Crystals that contain oxygen: maximum atomic spin moment and band gap on the k-point mesh

For 12 crystals that contain oxygen I calculated the maximum atomic spin moment and band gap on the k-point mesh with r2SCAN, running the calculations in VASP. The table lists the results. Before these calculations, the crystal structures were relaxed with PBE+U. Gaps under 0.1 eV are given as zero.

| crystal | structure | max. spin moment of an atom (μB) | gap on the k-point mesh (eV) |
|---|---|---|---|
| Ba2CaV2O7 | Cmc2_1 | 0.93 | 0.1 |
| Sr4Ni2O7 | Cmce | 0.93 | 0.7 |
| Sr3NiSi2O8 | C2/c | 1.73 | 3.0 |
| Rb2K4Cr2O7 | P2_1/c | 1.79 | 1.6 |
| Na5NiO4 | Pmn2_1 | 1.87 | 1.5 |
| Li3CoB3O7 | P-1 | 2.69 | 1.6 |
| Sr4Cr6MoO16 | C2 | 2.75 | 0.6 |
| Sr2CaCr2O6 | I4/mmm | 2.81 | 0.0 |
| Sr2CrCu2O5 | Immm | 3.42 | 0.0 |
| Sr5Mn2CrO10 | I4/mmm | 3.52 | 0.0 |
| BaMn6CoO12 | R-3 | 3.84 | 0.0 |
| Ba2LuMn4O8 | Cmmm | 4.21 | 0.0 |

I see a tendency for crystals with a larger band gap on the k-point mesh to have a smaller maximum atomic spin moment, with some exceptions. Li3CoB3O7 has a larger band gap on the k-point mesh than Ba2CaV2O7 (1.6 eV against 0.1 eV), yet its maximum atomic spin moment is larger (2.69 μB against 0.93 μB).

Rb2K4Cr2O7 and Sr4Ni2O7 also go against the tendency. Rb2K4Cr2O7 has the larger band gap on the k-point mesh (1.6 eV against 0.7 eV), yet its maximum atomic spin moment of 1.79 μB is larger than that of Sr4Ni2O7, which is 0.93 μB. For the 3 crystals that contain manganese, the maximum atomic spin moment averages 3.86 μB, against 2.10 μB for the remaining ones.